This table summarises the electron affinity and ionisation energy of 13 films with (110) faces. Each value comes from an HSE06@PBE calculation run in GPAW. Before these calculations, all structures had been relaxed with PBE.

```
crystal       crystal structure                     film  electron affinity (eV)  ionisation energy (eV)
SnSiO4(110)              C222_1                   15.8 Å                   5.393                     9.6
RbKCl2(110)              P4/mmm                   13.1 Å                   1.083                     7.1
ZnS(110)            zinc blende                    9.6 Å                   3.452                     6.9
LiI(110)              rock salt                    8.5 Å                   1.961                     6.6
BP(110)                       –   10 Å, P at the surface                   4.769                     6.0
AlAs(110)           zinc blende                   16.2 Å                   4.054                     5.7
SiC(110)            zinc blende         10.8 Å, H-capped                   2.922                     5.7
SiGe(110)           zinc blende          4.0 Å, H-capped                   2.582                     5.4
Na2S(110)          antifluorite                    9.3 Å                   2.121                     5.3
Pb3SeS2(110)             I4/mmm                   12.2 Å                   3.191                     4.8
GaSb(110)                     –  13 Å, Sb at the surface                   3.877                     4.8
CsAu(110)             CsCl type                    9.3 Å                   2.285                     4.0
RbAu(110)             CsCl type                    8.9 Å                   2.700                     3.9
```

Sorting by electron affinity does not bring the ionisation energy into any recognisable order. The ionisation energy ranges from 3.9 eV for RbAu(110) to 9.6 eV for SnSiO4(110). For the 3 entries that contain silicon, the mean ionisation energy comes to 6.9 eV. For all other entries it is 5.5 eV.